This data set lists the mean nearest-neighbour distance and surface energy of 10 films with (10-10) faces, all calculated with PET-OMat-S in UPET.

```
crystal         crystal structure    film  mean nearest-neighbour distance (Å)  surface energy (J/m²)
Pt2Si(10-10)                P-62m  16.9 Å                                 2.43                  1.401
RbC8(10-10)                P6/mmm   8.6 Å                                 1.61                  2.472
Pd(10-10)                     hcp   9.6 Å                                 2.69                  1.282
Nb2CN(10-10)                 R-3m   4.5 Å                                 2.04                  2.530
ZrAlNi(10-10)               P-62m  11.8 Å                                 2.55                  1.963
ScInS3(10-10)            P6_3/mmc   3.6 Å                                 2.53                  0.353
ZnNiTe2(10-10)              P-3m1   7.3 Å                                 2.66                  0.197
AlSb(10-10)              wurtzite   3.8 Å                                 2.65                  0.420
GeSn(10-10)             NiAs type  17.8 Å                                 2.90                  0.373
Ta2NbP3(10-10)              P-62m   4.9 Å                                 2.50                  2.153
```

The surface energy ranges from 0.197 J/m² for ZnNiTe2(10-10) to 2.530 J/m² for Nb2CN(10-10). Looking at the surface energy and the mean nearest-neighbour distance side by side, one tends to fall as the other rises. Not every pair follows the trend. Pd(10-10), whose surface energy is higher than that of ScInS3(10-10) (1.282 J/m² versus 0.353 J/m²), has a mean nearest-neighbour distance of 2.69 Å, which is larger than the 2.53 Å found for ScInS3(10-10).